Values for effective hole mass, density, minimum direct gap and effective electron mass of 7 crystals of three elements come from r2SCAN+SOC calculations run in the unnamed plane-wave code.

| crystal | structure | hole mass (mₑ) | density (g/cm³) | minimum direct gap (eV) | electron mass (mₑ) |
|---|---|---|---|---|---|
| YB3O6 | Ibam | 2.279 | 3.686 | 5.867 | 1.0 |
| Sc3Ga5N8 | P3m1 | 0.696 | 4.941 | 2.479 | 0.2 |
| LaHO | Fddd | 1.195 | 4.943 | 2.773 | 0.6 |
| ZnBeTe2 | I-42d | 0.248 | 5.380 | 2.204 | 0.3 |
| AgTcO4 | I4_1/a | 2.389 | 5.525 | 1.814 | 1.1 |
| ZnHg2Te3 | C2 | 0.510 | 7.638 | 1.191 | 0.2 |
| LiBiO2 | R-3m | 1.182 | 7.661 | 1.457 | 0.4 |

A higher density usually goes with a smaller minimum direct gap. LaHO breaks the pattern relative to Sc3Ga5N8, with a higher density (4.943 g/cm³ vs 4.941 g/cm³) but a larger minimum direct gap (2.773 eV vs 2.479 eV).